# A table of calculated lattice parameter a, lattice parameter b and density for crystals of space group Pmmm

We calculated the lattice parameter a, lattice parameter b and density of 9 crystals of space group Pmmm with PW91, using Quantum ESPRESSO, and collected the results in the table below. Values of the mean atomic mass were taken from the formula of each crystal rather than from the calculations.

| crystal | a (Å) | mean atomic mass (u) | b (Å) | density (g/cm³) |
|---|---|---|---|---|
| Ti3WSi4 | 3.516 | 54.97 | 4.45 | 6.2 |
| Ti3TaSi4 | 3.598 | 54.61 | 4.42 | 6.0 |
| Ti3VSi4 | 3.537 | 38.36 | 4.27 | 4.5 |
| Ta3Al5 | 3.876 | 84.72 | 4.08 | 8.6 |
| TiMoSi2 | 3.286 | 50.00 | 3.95 | 5.7 |
| CuPt3 | 2.766 | 162.20 | 3.91 | 18.2 |
| TiNbSi2 | 3.579 | 49.24 | 3.77 | 5.3 |
| TiVSi2 | 3.445 | 38.74 | 3.77 | 4.6 |
| TiTaSi2 | 3.577 | 71.25 | 3.77 | 7.7 |

Ranking the crystals by mean atomic mass and by density gave identical sequences. In the series TiVSi2 4.6 g/cm³, TiNbSi2 5.3 g/cm³, TiTaSi2 7.7 g/cm³, where only one element changed down its group, the density grew with each step. The density ranged from 4.5 g/cm³ for Ti3VSi4 to 18.2 g/cm³ for CuPt3.